## Distance to the site's neighbours, maximum gap near the Fermi level and substitution energy for a set of selenium-doped crystals that contain sulfur

The distance to the site's neighbours, maximum gap near the Fermi level and substitution energy given here for 10 selenium-doped crystals that contain sulfur are calculated values (PBEsol, the unnamed code).

```
crystal    crystal structure                      defect  mean distance to neighbours (Å)  max. gap near the Fermi level (eV)  substitution energy (eV)
In2S3                   R-3c  Se-doped, cell of 40 atoms                           2.7025                                0.37                     0.269
CuInS2                 I-42d  Se-doped, cell of 32 atoms                           2.6698                                0.27                     2.208
Sc2S3                   Fddd  Se-doped, cell of 40 atoms                           2.6550                                0.78                     0.477
CdHgS2                Pna2_1  Se-doped, cell of 32 atoms                           2.6285                                0.25                     0.105
MgCd5S6                 P3m1  Se-doped, cell of 36 atoms                           2.6126                                1.20                     0.200
CdCu2SiS4             Pmn2_1  Se-doped, cell of 32 atoms                           2.4246                                1.01                     0.441
ZnS              zinc blende  Se-doped, cell of 32 atoms                           2.4142                                2.01                     0.381
Cu2AgPS4              Pmn2_1  Se-doped, cell of 32 atoms                           2.3949                                0.98                     0.415
CdAg2SiS4             Pmn2_1  Se-doped, cell of 32 atoms                           2.2696                                0.93                     0.361
BeCd3S4                P-43m  Se-doped, cell of 32 atoms                           2.2654                                1.57                     0.291
```

Crystals with a larger distance to the site's neighbours tend to have a smaller maximum gap near the Fermi level, although not without exception. An exception is Se-doped MgCd5S6: its distance to the site's neighbours is larger than that of Se-doped CdAg2SiS4 (2.6126 Å against 2.2696 Å), yet its maximum gap near the Fermi level is larger (1.20 eV against 0.93 eV).

The same deviation occurs for Se-doped In2S3 relative to Se-doped CdHgS2. The larger distance to the site's neighbours belongs to Se-doped In2S3 (2.7025 Å vs. 2.6285 Å), but its maximum gap near the Fermi level is larger (0.37 eV vs. 0.25 eV). Se-doped ZnS has the largest maximum gap near the Fermi level of all entries, 2.01 eV, while Se-doped CdHgS2 has the smallest maximum gap near the Fermi level, 0.25 eV. For Se-doped CdHgS2 and Se-doped MgCd5S6, the distance to the site's neighbours differs only slightly (2.6285 Å against 2.6126 Å), whereas the maximum gap near the Fermi level differs considerably (0.25 eV against 1.20 eV).